Table of elastic constant C12 and lattice parameter a, crystals of the Cu3Au type that contain cadmium

For 6 crystals of the Cu3Au type that contain cadmium I calculated elastic constant C12 and lattice parameter a with PBE. The runs were done in SIESTA 5.4.2, and the results are in the table. Mean atomic mass comes from the formula alone, not from the calculations.

| crystal | C12 (GPa) | a (Å) | mean atomic mass (u) |
|---|---|---|---|
| Cd3Ni | 88.67 | 4.13 | 99 |
| CdPt3 | 170.01 | 4.04 | 174 |
| InCd3 | 30.99 | 4.56 | 113 |
| LiCd3 | 38.99 | 4.31 | 86 |
| Cd3Cu | 63.15 | 4.20 | 100 |
| Cd3Pd | 84.81 | 4.23 | 111 |

Elastic constant C12 ranges from 30.99 GPa for InCd3 to 170.01 GPa for CdPt3. There is an inverse tendency between lattice parameter a and elastic constant C12. Where the lattice parameter a is larger, the elastic constant C12 is mostly lower. Compare Cd3Pd with Cd3Cu: lattice parameter a 4.23 Å against 4.20 Å, so Cd3Pd has the larger lattice parameter a. Its elastic constant C12, 84.81 GPa, is still higher than the 63.15 GPa of Cd3Cu.